The table below lists the work function, net spin moment per atom and surface energy of 15 films that contain cobalt. All values were calculated with PBEsol in GPAW.

\begin{tabular}{lrrrrr}
\hline
crystal & crystal structure & film & work function (eV) & net moment per atom (μB) & surface energy (J/m²) \\
\hline
CoCu2(111) & fluorite & 12.5 Å & 4.932 & 0.55 & 1.20 \\
GaCo3(0001) & P6\_3/mmc & 6.1 Å & 4.939 & 1.11 & 1.91 \\
CoPd(11-20) & WC type & 7.9 Å & 4.717 & 1.14 & 2.11 \\
FeCo2Ni3(100) & C2/m & 8.0 Å & 5.107 & 1.37 & 2.36 \\
Fe3Co2Ni(110) & P4/mmm & 6.0 Å & 4.956 & 2.09 & 2.42 \\
FeCoPt(100) & Imm2 & 5.3 Å & 4.639 & 1.72 & 2.43 \\
Co3Pd(100) & Imm2 & 6.4 Å & 4.592 & 1.47 & 2.54 \\
Al2CoRu(110) & P4/mmm & 4.1 Å & 4.805 & 0.30 & 2.57 \\
Co6Ir(100) & C2/m & 4.1 Å & 4.772 & 1.54 & 2.62 \\
Co3Ru(0001) & P6\_3/mmc & 4.0 Å & 5.130 & 1.27 & 2.63 \\
FeCo(010) & Cmmm & 12.0 Å & 5.046 & 2.20 & 2.65 \\
Fe3Co(010) & Cmmm & 7.9 Å & 5.017 & 2.36 & 2.75 \\
CoNi(10-10) & R-3m & 3.5 Å & 4.797 & 1.30 & 2.79 \\
Fe5Co2(110) & C2/m & 7.7 Å & 4.599 & 2.37 & 2.97 \\
Fe4Co(110) & I4/m & 8.9 Å & 4.181 & 2.50 & 2.98 \\
\hline
\end{tabular}

- Of all entries, Fe4Co(110) has the largest net spin moment per atom (2.50 μB) and Al2CoRu(110) has the smallest net spin moment per atom (0.30 μB).
- There is a general tendency for a larger net spin moment per atom to go with a higher surface energy. Do not expect it to hold for every pair.
- Compare Fe3Co2Ni(110) with Co3Ru(0001). The net spin moment per atom is 2.09 μB for Fe3Co2Ni(110) and 1.27 μB for Co3Ru(0001), so Fe3Co2Ni(110) has the larger net spin moment per atom. Even so, its surface energy is lower: 2.42 J/m² against 2.63 J/m².
- There is also an exception in FeCo2Ni3(100) relative to Al2CoRu(110). Its net spin moment per atom of 1.37 μB is larger than the 0.30 μB of Al2CoRu(110), but its surface energy of 2.36 J/m² is lower than Al2CoRu(110)'s 2.57 J/m².
- Among these crystals, 7 contain iron. Their mean net spin moment per atom is 2.09 μB, while the rest have a mean net spin moment per atom of 1.08 μB.